Table contents: mean nearest-neighbour distance and formation energy of 9 crystals of space group I4/m, from HSE06 calculations performed with the unnamed plane-wave code.

| crystal | mean nearest-neighbour distance (Å) | formation energy (eV/atom) |
|---|---|---|
| Ti5Se4 | 2.5831 | -1.1636 |
| Pt4W | 2.7313 | -0.3337 |
| Hf5S4 | 2.6315 | -1.1947 |
| Hf5Se4 | 2.7493 | -1.0465 |
| Zr5Se4 | 2.7593 | -1.2812 |
| TaAg4 | 2.8389 | 0.4487 |
| Sr2CaRuO6 | 2.0676 | -2.1608 |
| Ca2TiPtO6 | 2.0330 | -2.4064 |
| Ba4PbO5 | 2.6930 | -2.2186 |

Crystals with a higher formation energy tend to have a larger mean nearest-neighbour distance. Ti5Se4 deviates from this trend: its formation energy (-1.1636 eV/atom) exceeds that of Zr5Se4 (-1.2812 eV/atom), yet its mean nearest-neighbour distance (2.5831 Å) is smaller than that of Zr5Se4 (2.7593 Å). The mean nearest-neighbour distance neither rises nor falls consistently in the series Ti5Se4 2.5831 Å, Zr5Se4 2.7593 Å, Hf5Se4 2.7493 Å.